**Degree of spin polarisation near the Fermi level and density of states near the Fermi level of crystals that contain oxygen, calculated values**

The table below gives the degree of spin polarisation near the Fermi level and density of states near the Fermi level of 15 crystals that contain oxygen, as calculated with PW91 in FLEUR MaX-R8.1. All structures used here were first relaxed with PBE. The values of mean atomic mass are taken from the formula of each crystal and were not calculated.

```
crystal           structure  degree of spin polarisation (%)  DOS within 0.2 eV of the Fermi level (states/eV per atom)  mean atomic mass (u)
NiAgO2             P6_3/mmc                               75                                                        0.5                    50
MnNiO2             I4_1/amd                                1                                                        0.6                    36
Ba2RuSnO6            P4/mmm                               59                                                        0.3                    59
RuBiO3     cubic perovskite                               45                                                        0.7                    72
CoO                P4_2/mmc                               65                                                        1.2                    37
BaVO3      cubic perovskite                               19                                                        0.4                    47
Ba2LaIrO6               R-3                               90                                                        0.4                    70
BiFeO3     cubic perovskite                               59                                                        0.5                    63
LaCoO3     cubic perovskite                               79                                                        0.8                    49
SrVO3      cubic perovskite                               13                                                        0.3                    37
MnFeO2             I4_1/amd                               48                                                        0.7                    36
VO2                  rutile                               97                                                        0.5                    28
TiFeO3                  R-3                              100                                                        0.4                    30
VO2                P4_2/mnm                               97                                                        0.5                    28
ZnCoO2                 R-3m                              100                                                        0.7                    39
```

The values of the mean atomic mass and those of the degree of spin polarisation near the Fermi level vary independently of one another, as far as this table shows.